## Computed Debye temperature and bulk modulus of crystals that contain magnesium

The table covers 11 crystals that contain magnesium. Their Debye temperature and bulk modulus were not measured but calculated, using AM05 as implemented in VASP. The mean atomic mass was worked out from the formula and was not part of the computed results.

```
crystal	elastic Debye temperature (K)	mean atomic mass (u)	bulk modulus (GPa)
Mg2Si (antifluorite)	571.7	25.56	56.4
MgS (rock salt)	571.3	28.18	77.1
SrMgO2 (P4/mmm)	563.5	35.98	108.6
Mg2Ge (antifluorite)	440.1	40.41	52.4
SrMgS2 (P4/mmm)	401.6	44.01	58.6
Mg2Sn (antifluorite)	304.8	55.77	43.0
Mg2SeS (P-4m2)	291.2	39.91	51.1
Mg2AlCuSe4 (I-42m)	263.2	56.88	56.1
Li2MgHg (P4/mmm)	240.8	59.69	32.2
SrMgTe2 (P4/mmm)	228.6	91.78	38.2
Mg2Pb (antifluorite)	215.5	85.27	36.5
```

Of all entries, SrMgO2 had the highest bulk modulus, at 108.6 GPa, and Li2MgHg the lowest, at 32.2 GPa. In most pairs of crystals, the one with the higher Debye temperature also had the higher bulk modulus. Mg2Si and SrMgO2 did not fit this. The Debye temperature of Mg2Si was higher (571.7 K against 563.5 K), but its bulk modulus, 56.4 GPa, was lower than the 108.6 GPa of SrMgO2. For the series Mg2Si 56.4 GPa, Mg2Ge 52.4 GPa, Mg2Sn 43.0 GPa, Mg2Pb 36.5 GPa, where one element was replaced by the next heavier one in its group each time, the bulk modulus fell throughout. With almost equal Debye temperatures, 571.3 K for MgS and 563.5 K for SrMgO2, the two crystals still differed clearly in bulk modulus: 77.1 GPa against 108.6 GPa.